## Point defects in crystals that contain strontium: calculated maximum shift of a host atom and maximum gap near the Fermi level

The following table summarizes the maximum shift of a host atom and maximum gap near the Fermi level of 19 point defects in crystals that contain strontium, as calculated with VASP at the r2SCAN level.

| crystal | crystal structure | defect | max. shift of a host atom (Å) | max. gap near the Fermi level (eV) |
|---|---|---|---|---|
| SrCaAsI | Pmm2 | Ca vacancy, cell of 31 atoms | 2.51 | 1.134 |
| Sr3AsBr3 | Pm-3m | Br interstitial, cell of 29 atoms | 1.61 | 2.209 |
| Sr2ZrTiO6 | I4/m | Ti-on-Sr antisite, cell of 30 atoms | 0.75 | 2.636 |
| Sr2TaInO6 | C2/m | Li interstitial, cell of 31 atoms | 0.63 | 4.174 |
| SrSe | rock salt | Se interstitial, cell of 33 atoms | 0.53 | 2.363 |
| Sr2MnO4 | I4/mmm | Mn-on-Sr antisite, cell of 28 atoms | 0.44 | 0.312 |
| Ba2SrTi3O9 | Amm2 | Ti vacancy (site 1 of 2), cell of 29 atoms | 0.42 | 1.914 |
| Sr2SnS4 | Ama2 | S vacancy (3-fold site), cell of 27 atoms | 0.38 | 2.494 |
| BaSr3F8 | Pm-3m | Ba interstitial, cell of 25 atoms | 0.32 | 6.506 |
| SrZrN2 | R-3m | Zr-on-Sr antisite, cell of 52 atoms | 0.31 | 0.827 |
| SrTiO3 | cubic perovskite | Ti vacancy, cell of 34 atoms | 0.29 | 2.222 |
| Na2SrCdSb2 | Pmc2_1 | Cd-on-Sr antisite, cell of 24 atoms | 0.28 | 0.589 |
| Sr2PdO3 | Immm | O vacancy (next to 2 Pd), cell of 29 atoms | 0.28 | 0.617 |
| Sr4MgZnN4 | Cmmm | N vacancy (next to 1 Mg), cell of 29 atoms | 0.17 | 0.937 |
| SrF2 | fluorite | Sr vacancy, cell of 23 atoms | 0.16 | 7.595 |
| SrCaTi2O6 | I-42m | Sr-on-Ca antisite, cell of 40 atoms | 0.10 | 2.562 |
| SrGa2Te4 | Cccm | Sr vacancy, cell of 27 atoms | 0.06 | 0.663 |
| Sr2H3I | P-3m1 | H vacancy (12-fold site), cell of 23 atoms | 0.05 | 1.870 |
| CsSrCl3 | Cmcm | Cl vacancy (5-fold site), cell of 29 atoms | 0.02 | 4.340 |

The largest maximum shift of a host atom in the table is found for the Ca vacancy in SrCaAsI (2.51 Å), and the smallest for the Cl vacancy in CsSrCl3 (0.02 Å). Within this set, the maximum gap near the Fermi level and the maximum shift of a host atom appear to be unrelated.